**Films that contain scandium and their surface energy, band gap and electron affinity**

We calculated the surface energy, band gap and electron affinity of 11 films that contain scandium with PBEsol, using Quantum ESPRESSO, and the results are listed below.

\begin{tabular}{lrrrrr}
\hline
crystal & crystal structure & film & surface energy (J/m²) & band gap (eV) & electron affinity (eV) \\
\hline
Sc2GeTe2Se2(100) & Imm2 & 11.2 Å & 0.248 & 0.38 & 4.231 \\
ScZnAlO4(11-20) & R3m & 8.1 Å & 0.553 & 2.50 & 2.465 \\
Sc2O3(11-20) & R3m & 8.5 Å & 0.844 & 3.75 & 1.491 \\
Sc2GaInO6(10-10) & P-3m1 & 5.8 Å & 0.978 & 1.41 & 4.530 \\
Sc3AlInN5(110) & I4mm & 4.4 Å & 1.122 & 0.73 & 3.103 \\
Y2ScAlO6(11-20) & P-6m2 & 7.0 Å & 1.126 & 3.23 & 1.921 \\
Sc3InN4(110) & P4/mmm & 11.3 Å & 1.175 & 0.84 & 3.140 \\
ScAuSn(110) & half-Heusler & 4.5 Å & 1.316 & 0.32 & 3.824 \\
YScO3(010) & P2\_1/m & 5.6 Å & 1.326 & 3.07 & 1.446 \\
Sc3C2F(11-20) & P-3m1 & 9.9 Å & 2.143 & 0.44 & 2.866 \\
YScAl2N4(11-20) & R-3m & 7.8 Å & 2.393 & 0.76 & 2.656 \\
\hline
\end{tabular}

If you compare pairs of crystals, the one with the larger band gap mostly has the smaller electron affinity. Compare Sc2GaInO6(10-10) with Sc3C2F(11-20): Sc2GaInO6(10-10) has a larger band gap (1.41 eV versus 0.44 eV), and still its electron affinity of 4.530 eV is larger than the 2.866 eV of Sc3C2F(11-20).